For 14 films that contain lead, the table gives the ionisation energy, surface energy, minimum direct gap and electron affinity that Quantum ESPRESSO 7.5 yields at the PBEsol level.

| crystal | crystal structure | film | ionisation energy (eV) | surface energy (J/m²) | minimum direct gap (eV) | electron affinity (eV) |
|---|---|---|---|---|---|---|
| BaPbO3(100) | I4/mcm | 12.0 Å | 6.0 | 0.8 | 0.2 | 5.81 |
| Pb4TeSeS2(100) | C2/m | 7.0 Å | 5.2 | 0.6 | 0.4 | 4.88 |
| PbCl2(010) | Pnma | 6.7 Å | 7.2 | 0.2 | 2.7 | 4.54 |
| GePb4Te4Se(11-20) | R3m | 6.6 Å | 4.6 | 0.4 | 0.5 | 4.15 |
| Pb6Te5Se(10-10) | P-3m1 | 7.8 Å | 4.7 | 0.4 | 0.6 | 4.15 |
| GeSnPbC(11-20) | P3m1 | 4.0 Å | 4.5 | 0.5 | 0.5 | 4.05 |
| SnPbSeS(11-20) | R3m | 6.3 Å | 4.3 | 0.5 | 0.7 | 3.99 |
| Pb2O3(010) | Cmcm | 5.5 Å | 5.5 | 0.4 | 2.1 | 3.86 |
| Pb5Se3S2(100) | I4/mmm | 8.5 Å | 4.6 | 0.3 | 1.1 | 3.60 |
| YAuPb(110) | half-Heusler | 4.8 Å | 3.9 | 1.1 | 0.5 | 3.49 |
| SnPbTe2(110) | P4/mmm | 6.4 Å | 4.2 | 0.2 | 0.7 | 3.43 |
| CsPbI3(010) | Pnma | 7.1 Å | 5.9 | 0.2 | 2.5 | 3.39 |
| SnPb4Se5(100) | I4/mmm | 4.3 Å | 4.7 | 0.3 | 1.4 | 3.36 |
| CdPbO2(010) | P2_1/m | 6.0 Å | 5.0 | 0.4 | 2.1 | 3.03 |

Crystals with a larger minimum direct gap mostly have a lower surface energy. One exception involves Pb2O3(010) and SnPbTe2(110). The minimum direct gap of Pb2O3(010) is larger (2.1 eV against 0.7 eV), but its surface energy is higher (0.4 J/m² against 0.2 J/m²). For the 4 crystals that contain tellurium, the mean minimum direct gap is 0.6 eV, while the remaining crystals average 1.4 eV. The table places PbCl2(010) at the top in minimum direct gap, with 2.7 eV, and BaPbO3(100) at the bottom, with 0.2 eV.